Computed effective hole mass, lattice parameter c and density for a set of crystals of space group Pbcn that contain oxygen

Listed in the table are the effective hole mass, lattice parameter c and density of 6 crystals of space group Pbcn that contain oxygen, computed with r2SCAN using the unnamed code. The mean atomic mass was not obtained from the calculations but simply worked out from each formula.

```
crystal  mean atomic mass (u)  hole mass (mₑ)  c (Å)  density (g/cm³)
TiO2                       27            1.54   4.89            4.325
NbAlO4                     31            1.48   4.76            5.072
ZrO2                       41            2.10   5.23            5.482
ZnTe2O5                    50            0.65   6.00            5.675
LaSbO4                     54            1.37   5.13            5.950
GeO2                       35            0.95   4.77            6.346
```

ZrO2 stands out with the largest effective hole mass in the table (2.10 mₑ), while the smallest effective hole mass belongs to ZnTe2O5 (0.65 mₑ). Crystals with a higher density tend to have a smaller effective hole mass, although the trend is not strict. ZrO2 and TiO2 are an example that does not fit. Although the density of ZrO2 is higher (5.482 g/cm³, versus 4.325 g/cm³ for TiO2), its effective hole mass is larger (2.10 mₑ, versus 1.54 mₑ).